Using optB88-vdW in CP2K 2026.2, I worked out the distance to the site's neighbours, maximum gap near the Fermi level and change in volume per atom for 9 point defects in crystals that contain sulfur, and these calculated values make up the table below.

```
crystal   crystal structure                                           defect  mean distance to neighbours (Å)  max. gap near the Fermi level (eV)  change in volume (%)
SnPbTeS                 R3m                        I-doped, cell of 28 atoms                             3.43                                0.52                 0.931
Pb2SeS                 R-3m                       Sb-doped, cell of 28 atoms                             3.15                                0.44                 0.312
CdPbTeS                 R3m                       Bi-doped, cell of 28 atoms                             3.09                                0.36                 0.278
Cd6Se5S                  Cm                                           10% Cl                             2.82                                0.43                 1.503
Se5S                     P1                                         6.67% Sb                             2.70                                0.30                 0.168
MoS2               P6_3/mmc                                           25% Cl                             2.58                                0.22                 1.366
Mo2SeS3                P3m1                       Cl-doped, cell of 24 atoms                             2.54                                0.55                -1.033
W2TeSe2S               P3m1                        P-doped, cell of 24 atoms                             2.43                                0.25                -1.007
HfS2              CdI2 type  16.7% N, +3% biaxial strain in the (0001) plane                             2.05                                1.79                -5.669
```

Of the crystals in the table, Cd6Se5S with 10% Cl has the largest change in volume per atom (1.503 %) and HfS2 with 16.7% N has the smallest change in volume per atom (-5.669 %). Broadly speaking, the distance to the site's neighbours and the change in volume per atom rise together, though there are some exceptions.

Bi-doped CdPbTeS and MoS2 with 25% Cl are a case where the tendency fails, since Bi-doped CdPbTeS has the larger distance to the site's neighbours (3.09 Å compared with 2.58 Å) but a change in volume per atom that is smaller (0.278 % compared with 1.366 %). Likewise, I-doped SnPbTeS has a larger distance to the site's neighbours than Cd6Se5S with 10% Cl (3.43 Å and 2.82 Å respectively), but the change in volume per atom of I-doped SnPbTeS is smaller, with 0.931 % against 1.503 %.